### Crystals of space group R3m that contain sulfur: minimum direct gap and maximum zone-centre phonon frequency without LO shift

The following values are calculated, not measured: minimum direct gap and maximum zone-centre phonon frequency without LO shift for 11 crystals of space group R3m that contain sulfur, obtained with r2SCAN in the unnamed code.

| crystal | minimum direct gap (eV) | max. phonon at Γ, no LO shift (cm⁻¹) |
|---|---|---|
| AgCSN | 3.0 | 2204.1 |
| Zn3Be2SeS4 | 2.7 | 625.2 |
| ZnBeS2 | 3.9 | 570.7 |
| Cu3TeS3Cl | 1.1 | 352.8 |
| Zn4CdSe2S3 | 1.8 | 338.2 |
| CdZnS2 | 1.8 | 337.5 |
| Zn2SeS | 2.1 | 332.7 |
| Zn5Te2S3 | 0.8 | 331.9 |
| Zn3CdSeS3 | 2.0 | 309.5 |
| Zn3HgSeS3 | 1.5 | 302.4 |
| Cd5Te2S3 | 0.4 | 286.9 |

Cd5Te2S3 shows the lowest maximum zone-centre phonon frequency without LO shift (286.9 cm⁻¹), and AgCSN the highest (2204.1 cm⁻¹). On the whole, the maximum zone-centre phonon frequency without LO shift follows the minimum direct gap: where the minimum direct gap is larger, the maximum zone-centre phonon frequency without LO shift is usually higher too. An exception is Zn3CdSeS3: its minimum direct gap (2.0 eV) is larger than that of Cu3TeS3Cl (1.1 eV), yet its maximum zone-centre phonon frequency without LO shift (309.5 cm⁻¹) is lower than that of Cu3TeS3Cl (352.8 cm⁻¹). Zn2SeS and Zn4CdSe2S3 do not follow the tendency either. For Zn2SeS the minimum direct gap is larger (2.1 eV, as opposed to 1.8 eV for Zn4CdSe2S3), whereas its maximum zone-centre phonon frequency without LO shift is lower, 332.7 cm⁻¹ compared with 338.2 cm⁻¹. For the 8 crystals that contain zinc, the maximum zone-centre phonon frequency without LO shift averages 393.5 cm⁻¹. The remaining crystals average 947.9 cm⁻¹.